In the table, calculated values of the electron affinity, ionisation energy and band gap are given for 16 films that contain potassium. The calculations were performed with GPAW at the PBE0@PBE level. The calculations were based on structures relaxed in advance with PBEsol.

```
crystal            crystal structure                    film  electron affinity (eV)  ionisation energy (eV)  band gap (eV)
KMgSb(10-10)                  P6_3mc                   8.3 Å                     1.4                   3.324           1.96
K4ZnAs2(11-20)                  R-3m                  14.2 Å                     2.0                   3.654           1.65
KLiZnS2(100)                   I-4m2                   5.9 Å                     2.6                   5.629           3.06
K2S3(100)                     Cmc2_1                   3.6 Å                     2.3                   5.870           3.60
KAgSiO3(001)                    C2/c                   5.0 Å                     1.2                   5.985           4.83
K2PtH4(100)                   I4/mmm                   5.7 Å                     1.1                   6.200           5.06
CsKBr2(11-20)                      –  7 Å, Cs at the surface                     1.0                   6.717           5.70
CsRb2K3Br6(11-20)                  –  7 Å, Rb at the surface                     1.2                   6.917           5.74
Rb2K3Cl5(010)                   C2/m                   5.3 Å                     0.8                   6.959           6.20
CsK3Na2Br6(11-20)                  –  7 Å, Na at the surface                     1.6                   7.298           5.72
RbKCl2(11-20)                   R-3m                   4.5 Å                     0.9                   7.407           6.52
K2SBr2O5(11-20)                    –  12 Å, S at the surface                     2.5                   7.620           5.15
KCl(001)                   rock salt                   6.2 Å                     0.7                   7.668           6.95
KBrO3(11-20)                       –  12 Å, O at the surface                     1.6                   7.938           6.30
K2PtCl6(110)                   Fm-3m                   6.9 Å                     4.2                   8.495           4.27
K2SiF6(110)                    Fm-3m                  11.5 Å                     0.8                  10.567           9.76
```

The extremes of the electron affinity are given by K2PtCl6(110) with 4.2 eV at the upper end and by KCl(001) with 0.7 eV at the lower end. The electron affinity and the band gap are found to change in opposite directions in most cases.

K2SBr2O5(11-20) goes against this: its electron affinity is larger than that of KMgSb(10-10) (2.5 eV against 1.4 eV), yet its band gap is larger (5.15 eV against 1.96 eV). The mean electron affinity is 2.5 eV for the 3 crystals that contain sulfur and 1.4 eV for those that do not.